# Mean nearest-neighbour distance, density and formation energy of crystals that contain tantalum

Listed below are mean nearest-neighbour distance, density and formation energy of 15 crystals that contain tantalum. Every value was calculated with LDA using VASP 6.6.1.

```
crystal	mean nearest-neighbour distance (Å)	density (g/cm³)	formation energy (eV/atom)
Na2TaNbO6 (R3)	2.0017	5.991	-2.938
TaIr2WO8 (Cmm2)	1.9508	11.041	-1.961
HfTaCN (R3m)	2.2087	14.481	-1.374
TaNb2CN2 (Immm)	2.1711	10.686	-1.160
Ta2MoCN2 (Amm2)	2.0431	12.471	-1.009
K2TaBiS6 (P4/mmm)	2.6488	4.384	-0.670
TaAlCoIr (P4mm)	2.5252	14.335	-0.631
TaNbVC3 (P3m1)	2.1447	9.864	-0.575
TiTaCrC (P-3m1)	2.2529	9.786	-0.154
TaCuRu2 (Heusler)	2.6115	13.524	-0.069
TaW5 (P2/m)	2.7094	19.333	-0.064
TaCo3CuW (R3m)	2.4309	14.108	-0.064
TaAl2W (P4/mmm)	2.7382	11.258	-0.047
TaNb5 (P2/m)	2.7958	10.417	-0.005
TaNb (Cmmm)	2.8125	13.193	0.001
```

A tendency is clear: where the formation energy is higher, the mean nearest-neighbour distance is mostly larger too. TiTaCrC runs against this: its formation energy is higher than that of K2TaBiS6 (−0.154 eV/atom against −0.670 eV/atom), yet its mean nearest-neighbour distance, 2.2529 Å, is smaller than the 2.6488 Å of K2TaBiS6.